For this part of the report we calculated the mean nearest-neighbour distance and minimum direct gap of 10 crystals that contain sulfur using PBE in SIESTA 5.4.2, and the results are collected in the table.

| crystal | structure | mean nearest-neighbour distance (Å) | minimum direct gap (eV) |
|---|---|---|---|
| Cd3Hg5S8 | P3m1 | 2.563 | 0.2 |
| Ba2LaNbS6 | C2/m | 2.642 | 0.7 |
| LiTi2SbS6 | R3 | 2.431 | 0.8 |
| HgPbSeS | P3m1 | 2.706 | 1.0 |
| HfS2 | Pca2_1 | 2.528 | 1.4 |
| MgZnSeS | Pmm2 | 2.460 | 2.0 |
| BaS | NiAs type | 3.223 | 2.3 |
| Mg5SeS4 | R3m | 2.497 | 2.6 |
| NaYS2 | R-3m | 2.802 | 3.1 |
| MgS | P6_3mc | 2.483 | 3.3 |

BaS comes out with the largest mean nearest-neighbour distance in the table, 3.223 Å, while LiTi2SbS6 has the smallest, 2.431 Å. The mean nearest-neighbour distance and the minimum direct gap do not seem to be connected in any clear way here. If we only looked at the mean nearest-neighbour distance, MgZnSeS and MgS would seem alike (2.460 Å and 2.483 Å), but the minimum direct gap separates them clearly (2.0 eV against 3.3 eV).